Transverse speed of sound, mean nearest-neighbour distance and elastic constant C11 for a set of crystals of space group P-4m2

Using SevenNet-l3i5 in SevenNet, we obtain the transverse speed of sound, mean nearest-neighbour distance and elastic constant C11 of 11 crystals of space group P-4m2. The table below lists the results.

| crystal | transverse speed of sound (km/s) | mean nearest-neighbour distance (Å) | C11 (GPa) |
|---|---|---|---|
| In3AgP2Te2 | 1.886 | 2.682 | 70.86 |
| In2AsN | 1.829 | 2.339 | 102.26 |
| CaZn5O6 | 2.170 | 2.032 | 186.22 |
| Y2O3 | 2.939 | 2.284 | 193.79 |
| FeCoNi3Pd3 | 2.413 | 2.568 | 182.90 |
| LiIn3P2Te2 | 1.986 | 2.662 | 67.09 |
| LiInSe2 | 1.819 | 2.585 | 59.20 |
| Al4AsP3 | 3.822 | 2.391 | 144.75 |
| GaInSb2 | 1.663 | 2.748 | 56.34 |
| La2O3 | 2.534 | 2.420 | 163.22 |
| CdCuO2 | 1.964 | 2.047 | 212.38 |

The elastic constant C11 ranges from 56.34 GPa for GaInSb2 to 212.38 GPa for CdCuO2. The mean nearest-neighbour distance and the elastic constant C11 largely run against each other: a larger mean nearest-neighbour distance usually comes with a lower elastic constant C11.

FeCoNi3Pd3 and In2AsN go against this tendency: FeCoNi3Pd3 has the larger mean nearest-neighbour distance (2.568 Å against 2.339 Å), yet its elastic constant C11 is higher (182.90 GPa against 102.26 GPa). Although FeCoNi3Pd3 and LiInSe2 share almost the same mean nearest-neighbour distance (2.568 Å and 2.585 Å), their elastic constant C11 is clearly different, 182.90 GPa and 59.20 GPa. For the crystals that contain indium, 5 in number, the mean elastic constant C11 is 71.15 GPa, while the remaining crystals average 180.54 GPa.